**Crystals that contain strontium and their calculated minimum optical phonon frequency, volume per atom, maximum zone-centre phonon frequency without LO shift and band gap**

The following table holds calculated values. It gives the minimum optical phonon frequency, volume per atom, maximum zone-centre phonon frequency without LO shift and band gap for 14 crystals that contain strontium. The calculations used optB88-vdW in CP2K 2026.2.

| crystal | structure | min. optical phonon at Γ (cm⁻¹) | volume per atom (Å³) | max. phonon at Γ, no LO shift (cm⁻¹) | band gap (eV) |
|---|---|---|---|---|---|
| SrSnO2 | P4mm | 135.4 | 17.97 | 353.1 | 1.3 |
| SrAl2 | cubic Laves | 129.4 | 23.81 | 273.5 | 0.0 |
| Sr2MoO4 | I4/mmm | 108.0 | 14.38 | 649.8 | 0.0 |
| Sr2PCl | R-3m | 98.0 | 30.06 | 246.8 | 1.5 |
| SrCa2As2 | P-3m1 | 95.9 | 30.50 | 213.7 | 1.5 |
| SrRu2O6 | P-31m | 94.2 | 13.89 | 639.4 | 0.0 |
| SrRuN2 | P4/nmm | 85.5 | 14.69 | 694.1 | 0.0 |
| Sr2ZrO4 | I4/mmm | 78.6 | 15.79 | 600.7 | 3.2 |
| SrSiN2 | P4/nmm | 77.6 | 12.95 | 903.5 | 0.0 |
| SrCaSi | Pnma | 72.7 | 29.85 | 239.0 | 0.5 |
| SrGa2 | P6/mmm | 67.1 | 26.34 | 240.7 | 0.0 |
| Sr2HfO4 | I4/mmm | 48.6 | 15.30 | 610.4 | 3.8 |
| SrHg2As2 | R-3m | 31.7 | 28.36 | 148.7 | 0.0 |
| SrPCl | I4mm | -109.8 | 29.37 | 299.6 | 0.0 |

The largest volume per atom belongs to SrCa2As2. The smallest volume per atom belongs to SrSiN2. The table shows a tendency. The maximum zone-centre phonon frequency without LO shift mostly falls as the volume per atom grows. Sr2PCl and SrHg2As2 form an exception. Sr2PCl has the larger volume per atom of the two, with 30.06 Å³ against 28.36 Å³. Its maximum zone-centre phonon frequency without LO shift, however, is higher, with 246.8 cm⁻¹ against 148.7 cm⁻¹. The table lists imaginary phonon frequencies as negative numbers. Any negative entry therefore signals an imaginary mode. Such a mode tells us that the structure is not stable in this form.